Volume per atom and density computed for crystals that contain arsenic

For 9 crystals that contain arsenic, volume per atom and density were calculated with WC using GPAW. The results are given below. Mean atomic masses are obtained from the formulas, not from the calculations.

| crystal | structure | volume per atom (Å³) | mean atomic mass (u) | density (g/cm³) |
|---|---|---|---|---|
| Sr2Au2AsP | P-6m2 | 23.545 | 112.5 | 7.9 |
| AlInAs2 | P4/mmm | 20.578 | 72.9 | 5.9 |
| GaIn3Sb2As2 | Cm | 29.693 | 100.9 | 5.6 |
| Ga3As2N | I-4m2 | 18.661 | 62.2 | 5.5 |
| Ga2SbAs | P-4m2 | 25.736 | 84.0 | 5.4 |
| Ga4SbAs3 | P-43m | 24.383 | 78.2 | 5.3 |
| In3AsP2 | I-4m2 | 26.183 | 80.2 | 5.1 |
| AlBSbAs | R3m | 20.538 | 58.6 | 4.7 |
| Mg3As2 | P-3m1 | 21.101 | 44.6 | 3.5 |

The largest value of volume per atom is found for GaIn3Sb2As2, the smallest for Ga3As2N. The two values are 29.693 Å³ and 18.661 Å³. In general, where the volume per atom is larger, the mean atomic mass is higher too. The tendency does not hold for In3AsP2 compared with Sr2Au2AsP. Although the volume per atom of In3AsP2 is larger (26.183 Å³ against 23.545 Å³), its mean atomic mass, 80.2 u, is lower than the 112.5 u of Sr2Au2AsP. For the subset of 3 crystals that contain indium, the average volume per atom is 25.485 Å³. The complementary subset averages 22.327 Å³.